Here we look at 9 crystals of space group P3m1 that contain phosphorus. Their elastic constant C44, estimated Vickers hardness and formation energy, as listed below, are results of calculations with LDA, performed in VASP 6.6.1.

| crystal | C44 (GPa) | estimated Vickers hardness (GPa) | formation energy (eV/atom) |
|---|---|---|---|
| B3SbAsP | 105 | 18 | 0.0833 |
| B6Sb5P | 85 | 14 | 0.3246 |
| GaBSbP | 50 | 10 | −0.0191 |
| Al2PN | 50 | 9 | −0.8398 |
| Ga2InAs2P | 34 | 6 | −0.2636 |
| Al2AsP | 34 | 6 | −0.5278 |
| Al3SbP2 | 33 | 6 | −0.3746 |
| Al3SbAsP | 32 | 6 | −0.3455 |
| Al3In3As5P | 30 | 5 | −0.3216 |

In most cases, a crystal whose estimated Vickers hardness is higher also has an elastic constant C44 that is higher. Averaged over the 3 crystals that contain boron, the elastic constant C44 comes to 80 GPa, compared with 36 GPa for the others. Of the crystals in the table, B3SbAsP has the highest elastic constant C44, 105 GPa, and Al3In3As5P has the lowest, 30 GPa.